Each row is one of 19 crystals of space group P2_1/c. The columns hold transverse speed of sound, density and longitudinal speed of sound. The values come from SevenNet-l3i5 calculations run in SevenNet.

```
crystal    transverse speed of sound (km/s)  density (g/cm³)  longitudinal speed of sound (km/s)
NbAlO4                                 4.69             5.27                                 8.8
YScAl2O6                               3.94             4.01                                 7.4
YNbO4                                  3.90             5.00                                 7.3
ZrO2                                   3.79             5.57                                 7.1
LuScAl2O6                              3.48             5.45                                 6.5
LuYAl2O6                               3.31             5.63                                 6.2
TaNbO4                                 3.07             7.68                                 6.5
NaBO2                                  3.01             2.01                                 5.6
Gd2LuScO6                              2.97             7.84                                 5.6
ZnSnN2                                 2.84             6.03                                 5.6
CoAgP4                                 2.44             5.14                                 5.7
NiPtAs4                                2.22             8.79                                 4.6
CdP4                                   2.09             3.73                                 4.6
HfSe2O6                                1.93             4.74                                 3.4
CoAuSe4                                1.48             7.98                                 3.6
Na2ZnTe2                               1.37             3.97                                 2.7
PdPtTe4                                1.27             8.94                                 3.3
RbCOF3                                 1.25             2.82                                 2.6
CoAgBi4                                0.77            10.74                                 2.3
```

The density ranges from 2.01 g/cm³ for NaBO2 to 10.74 g/cm³ for CoAgBi4. The density does not follow the transverse speed of sound in any clear way here. TaNbO4 and NaBO2 share almost the same transverse speed of sound: 3.07 km/s against 3.01 km/s. Their density differs clearly: 7.68 g/cm³ against 2.01 g/cm³. The mean density is 7.95 g/cm³ for the 3 crystals that contain cobalt. For the remaining crystals it is 5.47 g/cm³.